## Layer spacing, mean nearest-neighbour distance and density of states near the Fermi level across sheets that contain silicon

This table holds layer spacing, mean nearest-neighbour distance and density of states near the Fermi level for 12 sheets that contain silicon, all calculated in VASP 6.6.1 at the rev-vdW-DF2 level.

```
crystal                    form  layer spacing (Å)  mean nearest-neighbour distance (Å)  DOS within 0.2 eV of the Fermi level (states/eV per atom)
Zn3SiSe                2 layers             6.9293                               2.4673                                                      0.214
Si4Ge2SnC3             2 layers            16.0305                               2.0363                                                      0.181
SiSnPbC                3 layers             8.5022                               2.2147                                                      0.283
Si3SnPbC3              2 layers            14.2245                               2.0631                                                      0.230
Si4SnPbC4              2 layers            16.7542                               2.0291                                                      0.165
ZnSiTe3                2 layers             9.8062                               2.7316                                                      0.426
CdSiTe2Se              2 layers            10.2780                               2.7794                                                      0.390
MgSiS3      parallel, S over Si             9.0150                               2.3752                                                      0.326
Si2Pb3C3               2 layers            15.4857                               2.0502                                                      0.201
CaSiTe3                2 layers            10.7756                               2.9075                                                      0.684
Si2SnC3                2 layers             9.6765                               1.8370                                                      0.235
SiPb3C2                2 layers            12.4996                               2.2612                                                      0.299
```

In most pairs of crystals, the one with the larger mean nearest-neighbour distance also has the higher density of states near the Fermi level. The tendency does not hold for Zn3SiSe and SiSnPbC. Despite a larger mean nearest-neighbour distance (2.4673 Å against 2.2147 Å), Zn3SiSe has a lower density of states near the Fermi level, 0.214 states/eV per atom against 0.283 states/eV per atom. At the top of the density of states near the Fermi level range is CaSiTe3 with 0.684 states/eV per atom. At the bottom is Si4SnPbC4 with 0.165 states/eV per atom. The 3 crystals that contain tellurium have a mean density of states near the Fermi level of 0.500 states/eV per atom. The others average 0.237 states/eV per atom.